Calculated Debye temperature, Poisson's ratio and density of crystals that contain oxygen

We calculated the Debye temperature, Poisson's ratio and density of 8 crystals that contain oxygen with rigid-ion Morse, using LAMMPS, and collect the results in the table below.

```json
[
  {"crystal": "ZrSi2SnO8 (Cm)", "elastic Debye temperature (K)": 298.34, "Poisson's ratio": 0.4183, "density (g/cm³)": 2.3},
  {"crystal": "Sc3AlO6 (R3)", "elastic Debye temperature (K)": 769.10, "Poisson's ratio": 0.2966, "density (g/cm³)": 3.9},
  {"crystal": "TiZn2Ni2SiO8 (Imm2)", "elastic Debye temperature (K)": 618.22, "Poisson's ratio": 0.2908, "density (g/cm³)": 5.4},
  {"crystal": "MgZnO2 (P4/nmm)", "elastic Debye temperature (K)": 695.94, "Poisson's ratio": 0.2507, "density (g/cm³)": 5.4},
  {"crystal": "TiZn3NiSiO8 (R3m)", "elastic Debye temperature (K)": 610.47, "Poisson's ratio": 0.2916, "density (g/cm³)": 5.4},
  {"crystal": "Zn5CoO6 (Cm)", "elastic Debye temperature (K)": 381.94, "Poisson's ratio": 0.3795, "density (g/cm³)": 5.7},
  {"crystal": "ZrZnO3 (R-3)", "elastic Debye temperature (K)": 424.38, "Poisson's ratio": 0.3537, "density (g/cm³)": 5.8},
  {"crystal": "BaZrFe2O6 (R3)", "elastic Debye temperature (K)": 493.57, "Poisson's ratio": 0.2968, "density (g/cm³)": 5.9}
]
```

We find no evident connection between the density and the Debye temperature for this set of crystals. The highest density in the table belongs to BaZrFe2O6 (5.9 g/cm³) and the lowest density to ZrSi2SnO8 (2.3 g/cm³).